**Calculated formation energy, volume per atom and band gap for crystals that contain oxygen**

The table lists formation energy, volume per atom and band gap for 10 crystals that contain oxygen, calculated with PBE+D3(BJ) in VASP 6.6.1.

| crystal | structure | formation energy (eV/atom) | volume per atom (Å³) | band gap (eV) |
|---|---|---|---|---|
| AlGa3O6 | R3 | −2.20 | 9.581 | 3.18 |
| MgSnO2 | P4/nmm | −1.89 | 14.450 | 1.50 |
| ZnSnO3 | R-3 | −1.62 | 11.668 | 1.38 |
| BaSnSeO2 | P4/mmm | −1.54 | 19.581 | 0.00 |
| SnSb2O6 | R3 | −1.31 | 14.979 | 1.31 |
| As2O3 | Fdd2 | −1.19 | 17.079 | 3.39 |
| Hg2GeSnO5 | P3m1 | −0.91 | 14.832 | 0.00 |
| GaAuO2 | P4mm | −0.40 | 13.224 | 0.00 |
| MgHgO10 | C2/m | −0.15 | 13.199 | 0.00 |
| TlHg3O2 | Pmma | −0.05 | 23.062 | 0.00 |

Crystals with a higher formation energy mostly have a smaller band gap. Compared with ZnSnO3, As2O3 has the higher formation energy (−1.19 eV/atom against −1.62 eV/atom), yet its band gap of 3.39 eV is larger than the 1.38 eV of ZnSnO3. Averaged over the 3 crystals that contain mercury, the formation energy is −0.37 eV/atom. Over the others it is −1.45 eV/atom. At −0.05 eV/atom, the formation energy of TlHg3O2 is the highest formation energy in the table. At −2.20 eV/atom, that of AlGa3O6 is the lowest formation energy.